Transverse speed of sound and Young's modulus for a set of crystals of space group C2/m

All transverse speed of sound and Young's modulus values in the following table come from PET-OMat-S calculations in UPET 0.3.1. The table covers 15 crystals of space group C2/m.

| crystal | transverse speed of sound (km/s) | Young's modulus (GPa) |
|---|---|---|
| Ni3Ag2Sn2 | 1.48 | 52 |
| Ag2GePbS4 | 1.69 | 50 |
| Pb3Se2S | 1.75 | 61 |
| Cd4Te2SeS | 1.83 | 58 |
| Cu3Ir | 2.13 | 154 |
| FeCo2Te4 | 2.31 | 101 |
| Li2GaInO4 | 2.92 | 117 |
| Cr2PbAs2H2O10 | 2.92 | 111 |
| MgAs2O6 | 2.96 | 83 |
| Ta3VC4 | 3.76 | 438 |
| Mg5SeS4 | 4.06 | 119 |
| NaLiCo2O4 | 4.07 | 204 |
| Y3Al4N7 | 4.44 | 237 |
| YSc5N6 | 5.57 | 338 |
| Ti5MoC6 | 5.68 | 439 |

The highest Young's modulus in the table belongs to Ti5MoC6 (439 GPa), the lowest to Ag2GePbS4 (50 GPa). A higher transverse speed of sound tends to come with a higher Young's modulus here, although the pattern is not strict. Among the exceptions I count MgAs2O6 and Cu3Ir. Here the crystal with the higher transverse speed of sound, MgAs2O6 (2.96 km/s against 2.13 km/s), has the lower Young's modulus (83 GPa against 154 GPa). Another pair that breaks the pattern is NaLiCo2O4 and Ta3VC4. Of the two, NaLiCo2O4 has the higher transverse speed of sound (4.07 km/s against 3.76 km/s), but its Young's modulus of 204 GPa is lower than the 438 GPa found for Ta3VC4. I split the table into the 4 crystals that contain sulfur and the remaining ones. Their mean Young's moduli are 72 GPa and 207 GPa. These results do not show that every crystal here can be made, and a few exist only on paper.